Calculated elastic constant C33, longitudinal speed of sound and shear modulus for crystals that contain zirconium

What this table holds is the elastic constant C33, longitudinal speed of sound and shear modulus of 12 crystals that contain zirconium. None of it is measured: every value comes from r2SCAN calculations run in the unnamed code.

```
crystal,C33 (GPa),longitudinal speed of sound (km/s),shear modulus (GPa)
Li5Zr2 (R-3m),49,4.04,13
ZrTa2SiC4 (P3m1),259,5.83,65
ZrPtRuSi2 (I-4m2),368,6.02,102
Ba2ZrSnO6 (P4/mmm),309,6.66,101
ZrHf2NbN4 (I-4m2),611,6.77,157
ZrMoN (P3m1),412,6.86,113
Zr2HfTaN4 (P-6m2),563,6.88,169
Zr2HfN3 (P-3m1),438,7.18,162
ZrNbMoC2 (R3m),429,7.26,130
ZrTaC2 (P-3m1),533,7.37,206
ZrNb2MoN4 (P-6m2),604,8.09,168
ZrTiC2 (P-3m1),465,8.98,172
```

There is a tendency here: where the longitudinal speed of sound is higher, the shear modulus is usually higher too. An exception is ZrNbMoC2: its longitudinal speed of sound is higher than that of Zr2HfTaN4 (7.26 km/s against 6.88 km/s), yet its shear modulus is lower (130 GPa against 169 GPa). If you run down the column, ZrTaC2 has the highest shear modulus at 206 GPa, and Li5Zr2 has the lowest at 13 GPa. Calculations like these can't show whether every one of these crystals can be made, and some are known only on paper.